## Computed density of states near the Fermi level and maximum atomic spin moment for point defects in crystals that contain aluminium

The density of states near the Fermi level and maximum atomic spin moment given here for 8 point defects in crystals that contain aluminium are results of PBE calculations run in SIESTA 5.4.2.

\begin{tabular}{lrrrr}
\hline
crystal & crystal structure & defect & DOS within 0.4 eV of the Fermi level (states/eV per atom) & max. spin moment of an atom (μB) \\
\hline
Al7Co4Cu3 & P3m1 & 16.7\% Cd & 0.65 & 1.22 \\
V3Al3C4O4 & Pm & 25\% F & 0.31 & 1.80 \\
Al2Co & P-3m1 & 25\% Zn & 0.64 & 1.47 \\
Al3PN2 & P3m1 & Fe-doped, cell of 36 atoms & 0.13 & 3.36 \\
Ti3Al2Mo3C4 & P3m1 & 11.1\% Mn & 0.44 & 2.47 \\
MnAl4Cu & I422 & Al-on-Cu antisite, cell of 24 atoms & 0.40 & 1.64 \\
Mn2AlB2 & Cmmm & Mo-doped, cell of 25 atoms & 0.57 & 0.61 \\
AlCu & R-3m & Fe-doped, cell of 32 atoms & 0.37 & 2.14 \\
\hline
\end{tabular}

Most crystals with a larger maximum atomic spin moment show a lower density of states near the Fermi level. Ti3Al2Mo3C4 with 11.1% Mn and V3Al3C4O4 with 25% F are one exception to this tendency: Ti3Al2Mo3C4 with 11.1% Mn has the larger maximum atomic spin moment (2.47 μB against 1.80 μB), yet its density of states near the Fermi level is higher (0.44 states/eV per atom against 0.31 states/eV per atom). Of all entries, Al7Co4Cu3 with 16.7% Cd has the highest density of states near the Fermi level (0.65 states/eV per atom) and Fe-doped Al3PN2 the lowest density of states near the Fermi level (0.13 states/eV per atom).